## Table of effective electron mass and effective hole mass for crystals with the rock-salt structure

Listed are 12 crystals with the rock-salt structure. For each, effective electron mass and effective hole mass were calculated with GLLB-SC, using GPAW 26.7.0. All structures had been relaxed beforehand using PBEsol.

| crystal | electron mass (mₑ) | hole mass (mₑ) |
|---|---|---|
| LiF | 0.900 | 1.053 |
| KH | 0.604 | 1.509 |
| BaO | 0.519 | 1.041 |
| BaS | 0.456 | 0.660 |
| CaS | 0.434 | 0.598 |
| BaSe | 0.422 | 0.548 |
| SrSe | 0.407 | 0.520 |
| CaSe | 0.399 | 0.476 |
| BaTe | 0.375 | 0.436 |
| RbI | 0.370 | 1.301 |
| SrTe | 0.363 | 0.415 |
| PbTe | 0.155 | 0.121 |

Crystals with a larger effective electron mass tend to have a larger effective hole mass. The tendency does not hold for CaS compared with RbI. Although CaS has the larger effective electron mass (0.434 mₑ, against 0.370 mₑ for RbI), its effective hole mass of 0.598 mₑ is smaller than the 1.301 mₑ of RbI.

Mean effective electron mass: 0.298 mₑ for the 3 crystals that contain tellurium, 0.501 mₑ for the rest. In the series CaSe 0.399 mₑ, SrSe 0.407 mₑ, BaSe 0.422 mₑ, one element is replaced by the next heavier member of its group, and effective electron mass rises at each step. For RbI and SrTe, effective electron mass is nearly the same, 0.370 mₑ and 0.363 mₑ. Effective hole mass, at 1.301 mₑ and 0.415 mₑ, is clearly different.